## Densities of states near the Fermi level for crystals of space group C2/m

The table lists the densities of states near the Fermi level of 6 crystals of space group C2/m, calculated with vdW-DF-cx in VASP. All structures were first relaxed with PBE+D3(BJ). No calculation is needed for the mean atomic mass, which follows from the formula.

```
crystal  mean atomic mass (u)  DOS within 0.2 eV of the Fermi level (states/eV per atom)
ZnSe3N                   63.3                                                        0.2
Ta2PdS6                  73.4                                                        0.1
YCI                      75.9                                                        0.3
TiSnSe4                  80.4                                                        0.3
ZrSnSe4                  87.6                                                        0.3
ZnTe3N                   92.4                                                        0.5
```

The density of states near the Fermi level tends to be higher where the mean atomic mass is higher. This does not hold for Ta2PdS6 and ZnSe3N. The mean atomic mass of Ta2PdS6, 73.4 u, exceeds the 63.3 u of ZnSe3N, but the density of states near the Fermi level of Ta2PdS6 is lower: 0.1 states/eV per atom against 0.2 states/eV per atom.